This brief covers 10 films that contain gallium. The density of states near the Fermi level and work function in the table come from my RPBE calculations in VASP. I used structures that had already been relaxed with PBEsol.

| crystal | crystal structure | film | DOS within 0.2 eV of the Fermi level (states/eV per atom) | work function (eV) |
|---|---|---|---|---|
| GaBi(110) | zinc blende | 6.7 Å | 0.16 | 4.0 |
| ZnGa3Au4(001) | – | 13 Å, Zn at the surface | 0.29 | 4.0 |
| GaAu(001) | – | 13 Å, Ga at the surface | 0.34 | 4.1 |
| AlGa3Au4(001) | – | 13 Å, Al at the surface | 0.34 | 4.2 |
| GaInTe2(11-20) | R-3m | 8.5 Å | 0.37 | 4.4 |
| LiGa2Ir(110) | – | 8 Å, Li at the surface | 0.40 | 3.9 |
| LiGa4CdIr2(110) | – | 8 Å, Cd at the surface | 0.42 | 4.0 |
| LiGa4AgIr2(110) | – | 8 Å, Ag at the surface | 0.44 | 4.4 |
| LiMgGa4Ir2(110) | – | 8 Å, Mg at the surface | 0.46 | 3.7 |
| TiGa3(100) | I4/mmm | 7.5 Å | 0.72 | 4.2 |

Across this table, knowing the density of states near the Fermi level says little about the work function. The highest density of states near the Fermi level in the table belongs to TiGa3(100), at 0.72 states/eV per atom, and the lowest to GaBi(110), at 0.16 states/eV per atom.